## Computed mean nearest-neighbour distance, shear modulus, transverse speed of sound and bulk modulus of crystals of space group P-3m1

Here are 9 crystals of space group P-3m1 with their mean nearest-neighbour distance, shear modulus, transverse speed of sound and bulk modulus, calculated with LDA using SIESTA.

```
crystal   mean nearest-neighbour distance (Å)  shear modulus (GPa)  transverse speed of sound (km/s)  bulk modulus (GPa)
Sc2AlN3                                 2.138                171.1                              6.24               237.9
Sc2InN3                                 2.232                133.5                              4.72               215.3
MgCd2F6                                 2.182                 34.0                              2.43               125.5
ZnCd2F6                                 2.186                 29.0                              2.13               134.2
CaMg2Bi2                                2.965                 26.4                              2.12                42.1
SrMg2Bi2                                2.999                 26.1                              2.08                40.2
Cd2HgF6                                 2.296                 33.2                              2.07               132.3
BaMg2Bi2                                3.049                 24.8                              2.00                40.0
Mg2CdBi2                                2.964                  7.3                              1.02                45.3
```

Of all the crystals here, Sc2AlN3 has the highest transverse speed of sound (6.24 km/s) and Mg2CdBi2 the lowest (1.02 km/s). Broadly speaking, a crystal with a higher shear modulus also has a higher transverse speed of sound, but the pattern is not strict. Cd2HgF6 and CaMg2Bi2 go the other way. The shear modulus is 33.2 GPa for Cd2HgF6 and 26.4 GPa for CaMg2Bi2, so higher for Cd2HgF6, but the transverse speed of sound of Cd2HgF6 is lower, 2.07 km/s against 2.12 km/s. The 5 crystals that contain magnesium have a mean transverse speed of sound of 1.93 km/s, and the others one of 3.79 km/s. Each step down the group in CaMg2Bi2 2.12 km/s, SrMg2Bi2 2.08 km/s, BaMg2Bi2 2.00 km/s gives a lower value of the transverse speed of sound.